Computed band gap, ionisation energy and electron affinity for films with (010) faces

The table below lists the band gap, ionisation energy and electron affinity of 9 films with (010) faces, all calculated with vdW-DF-cx in SIESTA. Structure relaxation was done separately, with PBEsol, ahead of the calculations reported here.

| crystal | crystal structure | film | band gap (eV) | ionisation energy (eV) | electron affinity (eV) |
|---|---|---|---|---|---|
| HfTiO4(010) | P2_12_12 | 10.1 Å | 2.866 | 6.62 | 3.755 |
| TaVO5(010) | P2_1/m | 9.3 Å | 1.054 | 6.13 | 5.080 |
| ZnGeN2(010) | Pna2_1 | 9.6 Å | 1.725 | 5.92 | 4.190 |
| Ga4SbAs3(010) | Cm | 4.1 Å | 1.662 | 5.27 | 3.603 |
| Sc2S3(010) | C2/m | 21.9 Å | 0.991 | 5.23 | 4.237 |
| Mg2Be4P3N(010) | Cm | 7.0 Å | 1.448 | 4.79 | 3.338 |
| ZrS2(010) | P2_1/c | 6.3 Å | 0.851 | 4.20 | 3.351 |
| Cs2RbKS6(010) | Cm | 11.4 Å | 1.520 | 4.14 | 2.620 |
| CsGaSe3(010) | P2_1/c | 19.2 Å | 1.880 | 4.10 | 2.217 |

On the whole, electron affinity and ionisation energy go together here: where the electron affinity is larger, the ionisation energy is usually higher too. Counterexample: Sc2S3(010), electron affinity 4.237 eV, ionisation energy 5.23 eV, against HfTiO4(010), electron affinity 3.755 eV, ionisation energy 6.62 eV. The electron affinity is larger for Sc2S3(010), the ionisation energy lower. For electron affinity, the extremes are TaVO5(010) (5.080 eV), with the largest value, and CsGaSe3(010) (2.217 eV), with the smallest value.